I calculated the work function, mean nearest-neighbour distance and surface energy of 20 films that contain molybdenum with PBEsol, running the unnamed code, and set out the values in the table below.

| crystal | crystal structure | film | work function (eV) | mean nearest-neighbour distance (Å) | surface energy (J/m²) |
|---|---|---|---|---|---|
| Ti2MoSi6(001) | C222 | 6.5 Å | 3.71 | 2.5484 | 2.2 |
| TiMo(100) | Cmmm | 9.4 Å | 3.75 | 2.5854 | 2.7 |
| MgMoN2(11-20) | P6_3/mmc | 4.3 Å | 3.86 | 1.9211 | 3.2 |
| Ti2Mo5(001) | C2/m | 13.9 Å | 3.94 | 2.6051 | 3.4 |
| TaMo3N4(010) | C2/m | 7.2 Å | 4.06 | 2.0904 | 2.8 |
| Mo2O3(11-20) | R-3c | 9.3 Å | 4.18 | 2.0052 | 2.1 |
| HfMoAs4(010) | Cm | 5.0 Å | 4.25 | 2.5322 | 1.7 |
| Ti2MoGe2(100) | P4/mbm | 13.2 Å | 4.31 | 2.5478 | 2.4 |
| WMoC(001) | P2_12_12 | 12.0 Å | 4.40 | 2.0715 | 3.6 |
| TaMoO4(100) | Cmmm | 6.9 Å | 4.51 | 1.9514 | 1.1 |
| W2MoSi6(100) | C2/m | 15.6 Å | 4.52 | 2.5609 | 2.8 |
| WMo(100) | C2/m | 4.4 Å | 4.55 | 2.5652 | 3.2 |
| TaWMo3(010) | Cm | 4.5 Å | 4.56 | 2.5568 | 3.1 |
| MoGeC2(11-20) | P3m1 | 8.0 Å | 4.56 | 1.9373 | 2.0 |
| TaMoN(101) | P4/nmm | 5.7 Å | 4.57 | 2.0906 | 3.6 |
| TiMo8(110) | I4/mmm | 13.3 Å | 4.63 | 2.6578 | 3.1 |
| NbMoAs2(10-10) | P-3m1 | 5.8 Å | 4.63 | 2.5646 | 1.5 |
| TiNb2Mo3(110) | P4/mmm | 6.7 Å | 4.68 | 2.7022 | 2.7 |
| W4Mo3(110) | I4/mmm | 6.7 Å | 4.86 | 2.6569 | 3.5 |
| GaMo4S8(001) | F-43m | 14.5 Å | 5.03 | 2.3087 | 0.5 |

I have looked for a pattern linking mean nearest-neighbour distance and surface energy in these data and found none that is clear. Averaged over the 5 crystals that contain tungsten, the surface energy is 3.2 J/m². For the remaining crystals the mean is 2.3 J/m². With a mean nearest-neighbour distance of 2.5568 Å, TaWMo3(010) is very close to NbMoAs2(10-10) at 2.5646 Å. The surface energy, on the other hand, is 3.1 J/m² for TaWMo3(010) and 1.5 J/m² for NbMoAs2(10-10).